Computed lattice parameter a, minimum direct gap and density across crystals of space group R-3 that contain oxygen

Calculations with HSE06 in VASP gave the lattice parameter a, minimum direct gap and density shown here. The set covers 17 crystals of space group R-3 that contain oxygen.

| crystal | a (Å) | minimum direct gap (eV) | density (g/cm³) |
|---|---|---|---|
| CdPbO3 | 5.659 | 1.2 | 8.7 |
| BaBiO3 | 6.176 | 2.1 | 8.0 |
| CdSnO3 | 5.474 | 2.9 | 7.1 |
| CdSiO3 | 4.878 | 4.3 | 6.0 |
| ZnGeO3 | 4.968 | 4.6 | 6.2 |
| HfCdO3 | 5.505 | 4.7 | 8.6 |
| BaSnO3 | 5.681 | 4.9 | 6.3 |
| La2MgTiO6 | 5.578 | 5.1 | 6.1 |
| CaSnO3 | 5.501 | 5.2 | 5.1 |
| La2MgSiO6 | 5.390 | 5.8 | 6.4 |
| La2AlGaO6 | 5.446 | 6.0 | 6.9 |
| La2AlInO6 | 5.643 | 6.1 | 6.9 |
| ZnSiO3 | 4.749 | 6.2 | 5.2 |
| KTaO3 | 5.440 | 6.3 | 5.8 |
| La2MgGeO6 | 5.515 | 6.3 | 6.7 |
| La2MgHfO6 | 5.714 | 6.5 | 7.4 |
| MgSiO3 | 4.724 | 8.3 | 3.8 |

The lattice parameter a spans from 4.724 Å for MgSiO3 to 6.176 Å for BaBiO3. A higher density usually goes with a larger lattice parameter a in this table.

Not all pairs follow the trend. CdSnO3 has a higher density than BaSnO3 (7.1 g/cm³ vs. 6.3 g/cm³). Its lattice parameter a is smaller, though: 5.474 Å vs. 5.681 Å. Among the 4 crystals that contain silicon, the mean lattice parameter a is 4.935 Å. Among the others it is 5.562 Å.